Listed: volume per atom and Fermi velocity of 12 elemental crystals. All values were calculated with WC in ABINIT.

| crystal | volume per atom (Å³) | mean Fermi velocity (×10⁵ m/s) |
|---|---|---|
| Pt (fcc) | 15.24 | 4.165 |
| W (hcp) | 16.18 | 5.259 |
| Co (fcc) | 10.54 | 3.756 |
| Ag (fcc) | 16.76 | 14.173 |
| W (bcc) | 15.80 | 8.193 |
| Si (I4_1/amd) | 15.13 | 12.684 |
| Mo (bcc) | 15.45 | 8.008 |
| Pd (fcc) | 14.65 | 2.923 |
| Ir (fcc) | 14.19 | 7.899 |
| W (fcc) | 16.11 | 4.828 |
| Cu (fcc) | 11.43 | 10.888 |
| Ta (bcc) | 17.76 | 6.083 |

The largest volume per atom in the table is found for Ta (17.76 Å³), the smallest for Co (10.54 Å³). The Fermi velocity is of no clear help in judging the volume per atom for these crystals.